**Results table: minimum optical phonon frequency and mean nearest-neighbour distance of crystals of space group Pmm2**

For 7 crystals of space group Pmm2, the minimum optical phonon frequency and mean nearest-neighbour distance were calculated in SIESTA 5.4.2 at the PBE level and are listed below.

```
crystal	min. optical phonon at Γ (cm⁻¹)	mean nearest-neighbour distance (Å)
Zr3Zn	26.9	3.0294
In3Cu2Au2Sn	32.5	2.7491
CuAgSnBi	29.7	2.7250
AlGaSbAs	68.8	2.5733
AlGaSbP	78.5	2.5042
HfMoN2	183.8	2.2238
AlGaSbN	97.1	2.1695
```

Where minimum optical phonon frequency is higher, mean nearest-neighbour distance is usually smaller. Against the tendency, In3Cu2Au2Sn shows a higher minimum optical phonon frequency than CuAgSnBi (32.5 cm⁻¹ vs. 29.7 cm⁻¹), while its mean nearest-neighbour distance is larger (2.7491 Å vs. 2.7250 Å). Of all entries, HfMoN2 has the highest minimum optical phonon frequency at 183.8 cm⁻¹, while Zr3Zn has the lowest at 26.9 cm⁻¹.